The minimum direct gaps shown for these 9 crystals of space group R3m come from PBE+rVV10L calculations run in VASP 6.6.1. The geometries used here had been relaxed with PBE. The mean atomic mass is derived from the formula alone. The calculations do not establish that each of these crystals can be made, and some exist only on paper.

\begin{tabular}{lrr}
\hline
crystal & minimum direct gap (eV) & mean atomic mass (u) \\
\hline
SnPb4Te2Se3 & 0.396 & 144.0 \\
ZnCdTe2 & 0.577 & 108.2 \\
GaAgSbCl & 0.333 & 83.7 \\
TiSnPb2O6 & 2.554 & 67.7 \\
AlBSbAs & 1.051 & 58.6 \\
ScGa2InN4 & 1.537 & 44.4 \\
YScGa2N4 & 1.138 & 41.2 \\
ScAlGa2N4 & 1.980 & 33.4 \\
MgAlInO4 & 2.626 & 32.9 \\
\hline
\end{tabular}

The minimum direct gap ranges from 0.333 eV for GaAgSbCl to 2.626 eV for MgAlInO4. Crystals with a higher mean atomic mass tend to have a smaller minimum direct gap, though not in every case. TiSnPb2O6 has a higher mean atomic mass than YScGa2N4 (67.7 u against 41.2 u). Its minimum direct gap, at 2.554 eV, is nevertheless larger than the 1.138 eV of YScGa2N4.